# A data brief on films with (110) faces: electron affinity, minimum direct gap and ionisation energy

Listed here are 9 films with (110) faces together with their electron affinity, minimum direct gap and ionisation energy. The values come from vdW-DF-cx calculations run in SIESTA 5.4.2. The crystal structures had been relaxed with PBEsol before these calculations.

```
crystal        crystal structure    film  electron affinity (eV)  minimum direct gap (eV)  ionisation energy (eV)
BPC2(110)                 P222_1   5.7 Å                   4.600                    0.325                     4.8
Y2Sc3N5(110)              I4/mmm   4.7 Å                   2.421                    0.398                     2.8
SnPb4Se5(110)             I4/mmm  12.1 Å                   3.462                    0.802                     4.2
HfSiO4(110)                F-43m   8.7 Å                   4.845                    0.825                     5.7
BaLi4P2(110)            I4_1/amd   6.6 Å                   1.768                    1.174                     2.9
Ge2N2O(110)               Cmc2_1  14.8 Å                   4.527                    2.153                     6.6
Cs2SnCl6(110)              Fm-3m   7.3 Å                   4.224                    2.869                     7.1
ZrHfO4(110)               I4_1/a   7.1 Å                   2.253                    3.559                     5.7
SiGeO4(110)               C222_1   5.0 Å                   4.000                    4.487                     8.4
```

In most cases, a crystal whose minimum direct gap is larger also has a higher ionisation energy. The trend does not hold for BaLi4P2(110) and BPC2(110). Although BaLi4P2(110) has a larger minimum direct gap (1.174 eV versus 0.325 eV), its ionisation energy is lower, at 2.9 eV compared with 4.8 eV.